Computed distance to the site's neighbours and change in volume per atom for point defects in crystals that contain strontium

The table holds 11 point defects in crystals that contain strontium with their distance to the site's neighbours and change in volume per atom, all calculated with r2SCAN using GPAW 26.7.0.

\begin{tabular}{lrrrr}
\hline
crystal & crystal structure & defect & mean distance to neighbours (Å) & change in volume (\%) \\
\hline
SrSi2 & P4\_132 & 25\% Ba & 3.36 & 2.593 \\
SrGaCu2 & R-3m & 25\% Cd & 2.60 & 2.514 \\
Sr2TiTaO6 & P4/mmm & 25\% Bi & 2.82 & 1.291 \\
Sr2ZrRuO6 & I4/m & 16.7\% N & 2.03 & 1.093 \\
BaSrZr2O6 & Imm2 & 8.33\% F & 2.21 & 0.971 \\
SrWO4 & I4\_1/a & Ta-doped, cell of 24 atoms & 1.86 & 0.103 \\
SrCu2Sb2 & P4/nmm & 25\% Cd & 2.67 & -0.017 \\
SrLiSb & Pnma & Te-doped, cell of 24 atoms & 3.34 & -0.095 \\
SrPd2Ge2 & I4/mmm & 25\% As & 2.59 & -0.145 \\
SrAg2 & Imma & 25\% La & 3.55 & -1.016 \\
SrCd & CsCl type & 12.5\% Zr & 3.09 & -5.697 \\
\hline
\end{tabular}

The change in volume per atom runs from -5.697 % for SrCd with 12.5% Zr up to 2.593 % for SrSi2 with 25% Ba. The distance to the site's neighbours does not follow the change in volume per atom in any obvious way here.